For 14 crystals of space group P-43m I ran HSE06 calculations in the unnamed code. The table shows the resulting formation energy and mean nearest-neighbour distance. The mean atomic mass in the table is taken from the formula and is not a calculation result.

```
crystal      formation energy (eV/atom)  mean atomic mass (u)  mean nearest-neighbour distance (Å)
Ti4NiPt3Ge4                       -0.96                 93.83                                2.488
Ti4Ni3PtGe4                       -0.82                 71.10                                2.450
Ga4Sb3P                           -0.27                 84.39                                2.515
MnCd3Te4                          -0.63                112.82                                2.797
BeCu3S4                           -0.35                 40.99                                2.138
AlIn3N4                           -0.27                 53.43                                2.006
ZrTi3Ni4Ge4                       -0.79                 63.34                                2.438
BeCu3Te4                          -0.15                 88.76                                2.452
Pt4Si3Ge5                         -0.39                102.31                                2.540
In7Au4Pd                          -0.24                141.50                                2.819
MgHg3Te4                          -0.46                142.06                                2.818
ZnGa3N4                           -0.16                 41.32                                1.950
MgBe7C4                           -0.07                 11.29                                1.910
K5Li3O4                           -0.97                 23.36                                2.549
```

The mean atomic mass and the mean nearest-neighbour distance follow each other fairly well: a higher mean atomic mass mostly means a larger mean nearest-neighbour distance, with some exceptions. One case that doesn't fit is Ti4Ni3PtGe4 compared with K5Li3O4. The mean atomic mass of Ti4Ni3PtGe4 is 71.10 u and that of K5Li3O4 is 23.36 u, but the mean nearest-neighbour distance of Ti4Ni3PtGe4 (2.450 Å) is smaller than the 2.549 Å of K5Li3O4. I get the largest mean nearest-neighbour distance for In7Au4Pd, 2.819 Å, and the smallest mean nearest-neighbour distance for MgBe7C4, 1.910 Å.